VASP calculations with B3LYP supplied the minimum direct gaps of the 11 crystals that contain oxygen tabulated below. The geometries used here come from an earlier relaxation with PBEsol. The mean atomic mass is not a calculated result. It follows from the chemical formula.

| crystal | structure | mean atomic mass (u) | minimum direct gap (eV) |
|---|---|---|---|
| SnPbO3 | P4mm | 75 | 4.10 |
| HfSnO4 | Pmmn | 60 | 3.83 |
| Ba2ZrSnO6 | P4/mmm | 58 | 4.50 |
| La3ScO6 | R3 | 56 | 5.58 |
| Ba2ZrTiO6 | Amm2 | 51 | 4.96 |
| BaSrZr2O6 | I-42m | 50 | 5.50 |
| BaSrTi2O6 | Amm2 | 42 | 3.79 |
| ZrO2 | P4_2/nmc | 41 | 6.13 |
| MoTeO6 | P2_1/m | 40 | 1.36 |
| SiGeO4 | Cmmm | 27 | 5.40 |
| Li12Sc4SO11 | Amm2 | 17 | 1.41 |

The minimum direct gap ranges from 1.36 eV for MoTeO6 to 6.13 eV for ZrO2. In this set, the mean atomic mass does not follow the minimum direct gap in any recognizable way. The 4 crystals that contain zirconium have a mean minimum direct gap of 5.27 eV. The others average 3.64 eV. Calculations of this kind do not show whether all of these crystals can be made, and some exist only on paper.